For 14 crystals that contain oxygen, we calculated the band gap and formation energy with PBE, using GPAW. The results are collected in the table. You do not need a calculation for the mean atomic mass: it is determined by the formula alone.

```
crystal     structure  band gap (eV)  mean atomic mass (u)  formation energy (eV/atom)
Sr2ZrHfO6      P4/mcc           3.83                    54                       -3.31
Sr2ZrHfO6        P4/m           3.46                    54                       -3.30
MgO          wurtzite           3.44                    20                       -2.61
TiO2             Pnma           2.97                    27                       -3.02
Sr2TiSnO6        C2/m           2.81                    44                       -2.66
BiVO4        I4_1/amd           2.57                    54                       -1.93
ZrSn3O8         I-42m           1.78                    48                       -1.97
ZnNiC2O6          R-3           1.72                    24                       -1.27
MgCd2TeO6       Fm-3m           0.00                    47                       -1.22
In6IrSn2O8      Fm-3m           0.00                    73                       -1.20
ZnGeO2          P-4m2           0.00                    43                       -0.98
CaMgFe4O8         R3m           0.00                    30                       -1.62
InHgO            Cmme           0.00                   110                       -0.13
La2TiCoO6       Fm-3m           0.00                    48                       -2.72
```

With -0.13 eV/atom, the formation energy of InHgO is the highest in this table. The formation energy of Sr2ZrHfO6 (P4/mcc), -3.31 eV/atom, is the lowest. If you compare the band gap and the formation energy column, you will see that a larger band gap mostly goes with a lower formation energy. One exception is BiVO4, whose band gap of 2.57 eV is larger than the 0.00 eV of La2TiCoO6, whilst its formation energy, -1.93 eV/atom, is higher than -2.72 eV/atom. The 3 crystals that contain strontium have a mean formation energy of -3.09 eV/atom, the others one of -1.70 eV/atom.